## Crystals of space group P4/mmm: formation energy and elastic constant C33

This table holds 7 crystals of space group P4/mmm. For each one it gives the formation energy and elastic constant C33, as calculated with PET-OMat-S+D3(BJ) in UPET.

```
crystal    formation energy (eV/atom)  C33 (GPa)
Rb2ICl                        −1.9398      35.36
Rb5PH2                        −0.1260       5.95
Sc2AlGaN4                     −1.3378     363.55
K5PH2                         −0.1772       8.91
Na5PH2                        −0.2025      10.38
Li5PH2                        −0.5057      24.21
Na3HI2                        −0.9755      22.78
```

The formation energy and the elastic constant C33 tend to move in opposite ways. A higher formation energy usually comes with a lower elastic constant C33. Rb2ICl and Sc2AlGaN4 are a counterexample. With −1.3378 eV/atom against −1.9398 eV/atom, Sc2AlGaN4 has the higher formation energy. But its elastic constant C33 is higher: 363.55 GPa, against 35.36 GPa for Rb2ICl.